**Calculated elastic constant C12, minimum optical phonon frequency and elastic constant C11 for crystals of space group R3m**

The 17 crystals of space group R3m in the table come with their elastic constant C12, minimum optical phonon frequency and elastic constant C11. These are PET-MAD-S 1.6 results from UPET. The column for mean atomic mass comes from the formula alone.

```
crystal     C12 (GPa)  min. optical phonon at Γ (cm⁻¹)  C11 (GPa)  mean atomic mass (u)
AgBiTe2          41.1                             11.3      24.69                 143.0
GeSnPb2          30.0                             27.1      63.97                 151.4
Hg2AsF           64.4                             17.5      69.47                 123.8
In5BiSb3P        29.2                             25.5      75.79                 117.9
Mg3Cd5SeS7       46.6                             21.4      84.85                  58.6
Sn2Pb3SeS4       31.8                             12.7      87.43                 106.6
AlSbP2           36.5                             65.3     102.97                  52.7
ZnAlInS4         67.7                             57.9     115.19                  47.9
Si2Ge7Sn         39.5                             39.9     116.44                  68.3
CoCuSeO          66.2                             98.8     165.64                  54.4
AlInB2N4        255.4                             96.6     233.38                  27.4
HfMoSiN         110.2                            124.5     248.87                  79.1
YSc2In2N5       103.3                             82.5     356.11                  47.8
YSc2AlN4        116.4                            127.6     372.99                  32.7
TiRuCN          172.7                            127.5     427.27                  43.7
TiAlCN          115.9                            203.2     562.00                  25.2
B5PN4           103.2                            217.4     590.63                  14.1
```

A higher elastic constant C12 mostly goes with a higher elastic constant C11 here. Compare AlInB2N4 (elastic constant C12 255.4 GPa, elastic constant C11 233.38 GPa) with B5PN4 (elastic constant C12 103.2 GPa, elastic constant C11 590.63 GPa). Here the crystal with the higher elastic constant C12 has the lower elastic constant C11.

Hg2AsF and AlSbP2 are another exception. Hg2AsF has the higher elastic constant C12, with 64.4 GPa against 36.5 GPa. Yet its elastic constant C11 is lower, with 69.47 GPa against 102.97 GPa. The highest elastic constant C12 in the table belongs to AlInB2N4, at 255.4 GPa. The lowest belongs to In5BiSb3P, at 29.2 GPa.